### Computed maximum shift of a host atom, outward shift of the neighbours and defect formation energy for point defects in crystals that contain niobium

The table below gives the maximum shift of a host atom, outward shift of the neighbours and defect formation energy for 11 point defects in crystals that contain niobium, all of them calculated with SevenNet-l3i5 in SevenNet.

| crystal | crystal structure | defect | max. shift of a host atom (Å) | mean outward shift of neighbours (Å) | defect formation energy (eV) |
|---|---|---|---|---|---|
| TaNbAl6 | P4/mmm | Al-on-Ta antisite, cell of 32 atoms | 0.0 | 0.01 | 1.767 |
| Nb3Ir | Pm-3n | Nb-on-Ir antisite, cell of 32 atoms | 0.0 | 0.03 | -0.208 |
| TaNbN2 | Imm2 | N vacancy, cell of 31 atoms | 0.1 | 0.03 | 3.706 |
| TaNbC | P3m1 | Nb vacancy, cell of 26 atoms | 0.1 | 0.09 | 4.173 |
| NbWSi4 | C2/m | Si-on-W antisite, cell of 36 atoms | 0.1 | 0.07 | 3.007 |
| Nb3WC4 | Pm-3m | C vacancy (next to 6 Nb), cell of 31 atoms | 0.1 | 0.11 | -0.201 |
| Li2TaNbO6 | R3 | Li vacancy (site 1 of 2), cell of 39 atoms | 0.1 | 0.11 | 4.651 |
| NbGe3 | Pm-3n | Ge-on-Nb antisite, cell of 32 atoms | 0.2 | 0.16 | 1.456 |
| Ti3NbO8 | Cmmm | O vacancy (site 2 of 3), cell of 23 atoms | 0.3 | 0.24 | 5.059 |
| NbS2 | – | Nb-on-S antisite, sheet, cell of 36 atoms | 0.4 | 0.11 | 5.564 |
| Hf3NbO8 | Pmm2 | Hf vacancy (site 1 of 2), cell of 23 atoms | 0.6 | 0.20 | 9.675 |

On the whole, the outward shift of the neighbours rises with the maximum shift of a host atom: where the maximum shift of a host atom is larger, the outward shift of the neighbours is mostly larger too. The trend breaks down for the Nb-on-S antisite in NbS2 relative to the Ge-on-Nb antisite in NbGe3. Its maximum shift of a host atom is larger, at 0.4 Å against 0.2 Å, but its outward shift of the neighbours is smaller, at 0.11 Å against 0.16 Å.

Each defect is treated as neutral, and atoms exchanged in forming it are referred to the pure elements.